Crystals of space group Amm2 that contain nitrogen and their computed band gap and mean nearest-neighbour distance

I calculated the band gap and mean nearest-neighbour distance of 10 crystals of space group Amm2 that contain nitrogen with rVV10, using the unnamed code, and put the results in the table below. The mean atomic mass isn't a calculated result. It follows directly from the formula.

| crystal | mean atomic mass (u) | band gap (eV) | mean nearest-neighbour distance (Å) |
|---|---|---|---|
| InB2N3 | 29.74 | 0.000 | 1.5400 |
| InB3N4 | 25.41 | 0.000 | 1.5467 |
| ScB2N3 | 18.10 | 0.223 | 1.5512 |
| AlB2PN2 | 17.93 | 1.009 | 1.5820 |
| Al2BN3 | 17.80 | 2.446 | 1.5828 |
| GaB2PN2 | 25.06 | 1.070 | 1.5884 |
| InB2PN2 | 32.57 | 0.537 | 1.6214 |
| InBN2 | 38.41 | 0.000 | 1.6594 |
| BSbN2 | 40.15 | 0.000 | 1.6705 |
| GaBPN | 31.38 | 0.000 | 1.8056 |

Going down the group (AlB2PN2 1.009 eV, GaB2PN2 1.070 eV, InB2PN2 0.537 eV), the band gap doesn't change in one direction all the way. I see a tendency for a higher mean atomic mass to come with a smaller band gap, with a few entries that don't follow it. It doesn't hold for every pair. For InB2PN2 I get a mean atomic mass of 32.57 u and a band gap of 0.537 eV, for InB3N4 a mean atomic mass of 25.41 u and a band gap of 0.000 eV, so InB2PN2 has the higher mean atomic mass but its band gap is larger.